The following table gives c-axis phonon-limited resistivity at 300 K and density for 8 crystals of two elements. Each value is a calculated one. The method is PBEsol, and the program is the unnamed code.

```json
[
  {"crystal": "Pt2Sn", "structure": "I4/mmm", "c-axis phonon-limited resistivity at 300 K (μΩ cm)": 4, "density (g/cm³)": 14.8},
  {"crystal": "RhRu5", "structure": "R32", "c-axis phonon-limited resistivity at 300 K (μΩ cm)": 7, "density (g/cm³)": 12.6},
  {"crystal": "Hf2Si", "structure": "I4/mcm", "c-axis phonon-limited resistivity at 300 K (μΩ cm)": 14, "density (g/cm³)": 11.7},
  {"crystal": "NbP", "structure": "WC type", "c-axis phonon-limited resistivity at 300 K (μΩ cm)": 17, "density (g/cm³)": 6.6},
  {"crystal": "HfAl2", "structure": "I4/mmm", "c-axis phonon-limited resistivity at 300 K (μΩ cm)": 25, "density (g/cm³)": 7.4},
  {"crystal": "Nb3In", "structure": "P4/mmm", "c-axis phonon-limited resistivity at 300 K (μΩ cm)": 36, "density (g/cm³)": 8.9},
  {"crystal": "CaIn2", "structure": "P6_3/mmc", "c-axis phonon-limited resistivity at 300 K (μΩ cm)": 48, "density (g/cm³)": 5.7},
  {"crystal": "Ta3Al5", "structure": "P4/mmm", "c-axis phonon-limited resistivity at 300 K (μΩ cm)": 57, "density (g/cm³)": 8.8}
]
```

The density ranges from 5.7 g/cm³ for CaIn2 to 14.8 g/cm³ for Pt2Sn. In most cases, a higher density comes with a lower c-axis phonon-limited resistivity at 300 K. An exception is Nb3In. Its density of 8.9 g/cm³ is higher than the 6.6 g/cm³ of NbP. Its c-axis phonon-limited resistivity at 300 K of 36 μΩ cm is higher than the 17 μΩ cm of NbP.